**Results of a calculation of elastic constant C11 and volume per atom for crystals of three elements**

For this numerical experiment the elastic constant C11 and volume per atom of 8 crystals of three elements were calculated with MACE-MPA-0, using MACE 0.3.16, and the results are collected in the following table. Unlike the other columns, the mean atomic mass was not calculated but derived from the formula of each crystal.

<table>
<tr><th>crystal</th><th>structure</th><th>C11 (GPa)</th><th>mean atomic mass (u)</th><th>volume per atom (Å³)</th></tr>
<tr><td>Lu2Si2O7</td><td>Fd-3m</td><td>429.59</td><td>47.10</td><td>9.892</td></tr>
<tr><td>MgCuO2</td><td>P-4m2</td><td>229.58</td><td>29.96</td><td>10.829</td></tr>
<tr><td>NaNbO3</td><td>cubic perovskite</td><td>373.19</td><td>32.78</td><td>12.881</td></tr>
<tr><td>LaYO3</td><td>P3m1</td><td>185.95</td><td>55.16</td><td>15.284</td></tr>
<tr><td>Ag2AuSn</td><td>F-43m</td><td>66.31</td><td>132.85</td><td>19.524</td></tr>
<tr><td>ReWS6</td><td>P4/m</td><td>152.48</td><td>70.30</td><td>21.156</td></tr>
<tr><td>GaInAs2</td><td>P-4m2</td><td>93.85</td><td>83.60</td><td>26.681</td></tr>
<tr><td>ZnPb6Se7</td><td>R-3m</td><td>40.05</td><td>132.96</td><td>28.375</td></tr>
</table>

At the upper end of the elastic constant C11 values stands Lu2Si2O7 with 429.59 GPa, and at the lower end stands ZnPb6Se7 with 40.05 GPa. A general tendency emerges from the data, in that a lower elastic constant C11 is usually found in crystals with a higher mean atomic mass. One pair that departs from this trend is Lu2Si2O7 and MgCuO2. Although the mean atomic mass of Lu2Si2O7 is higher (47.10 u compared with 29.96 u), its elastic constant C11 of 429.59 GPa is higher than the 229.58 GPa found for MgCuO2.